**Band gap and effective hole mass of crystals of space group R3m**

The rows hold 6 crystals of space group R3m. Their band gap and effective hole mass are calculated values, obtained with BLYP in SIESTA. The structures were relaxed beforehand with r2SCAN. The mean atomic mass was not computed. It is read off the chemical formula.

```
crystal	band gap (eV)	mean atomic mass (u)	hole mass (mₑ)
B2SbAs	1.02	54.6	0.23
ZrHf2GeO8	2.25	54.1	1.12
ZrHf2TiO8	2.01	52.0	0.74
Ga3In2N5	0.35	50.9	0.21
B2SbP	0.61	43.6	0.26
SiC	2.26	20.0	0.64
```

Band gap and effective hole mass go together, as a rule. A larger band gap mostly comes with a larger effective hole mass. Compare B2SbAs with B2SbP. The band gap is 1.02 eV for B2SbAs and 0.61 eV for B2SbP. The effective hole mass is 0.23 mₑ and 0.26 mₑ. So B2SbAs has the larger band gap and yet the smaller effective hole mass. The largest band gap belongs to SiC (2.26 eV), and the smallest band gap to Ga3In2N5 (0.35 eV). Compare ZrHf2GeO8 (band gap 2.25 eV, effective hole mass 1.12 mₑ) with SiC (band gap 2.26 eV, effective hole mass 0.64 mₑ). The band gap is nearly equal, the effective hole mass is not.